Degree of spin polarisation near the Fermi level and density of states near the Fermi level across crystals that contain copper, computed values

This report covers 6 crystals that contain copper. Their degree of spin polarisation near the Fermi level and density of states near the Fermi level were obtained from RPBE calculations carried out with GPAW. We did not relax the structures with the same method. They had been relaxed with PBEsol before these calculations. The mean atomic mass is not a calculated property here. It is taken straight from the composition given by the formula.

| crystal | structure | degree of spin polarisation (%) | mean atomic mass (u) | DOS within 0.2 eV of the Fermi level (states/eV per atom) |
|---|---|---|---|---|
| CoCu3 | Pmmm | 63 | 62.39 | 0.8 |
| VCuSeO | Pmm2 | 68 | 52.36 | 0.5 |
| VCuSeS | Pmm2 | 100 | 56.38 | 0.4 |
| MnCu2SnTe4 | I-42m | 1 | 101.39 | 0.3 |
| MnCu2SnSe4 | I-42m | 10 | 77.08 | 0.2 |
| MnCu2SnS4 | I-42m | 19 | 53.62 | 0.1 |

The degree of spin polarisation near the Fermi level spans the range from 1 % for MnCu2SnTe4 to 100 % for VCuSeS. A lower degree of spin polarisation near the Fermi level is usually found in the crystals with a higher mean atomic mass, although not in every case. Compare CoCu3 with MnCu2SnS4. Although CoCu3 has a higher mean atomic mass (62.39 u versus 53.62 u), its degree of spin polarisation near the Fermi level is higher (63 % versus 19 %). Moving one element down its group gives the series MnCu2SnS4 19 %, MnCu2SnSe4 10 %, MnCu2SnTe4 1 %, and the degree of spin polarisation near the Fermi level decreases at every step. The 3 crystals that contain tin have a mean degree of spin polarisation near the Fermi level of 10 %, the others one of 77 %.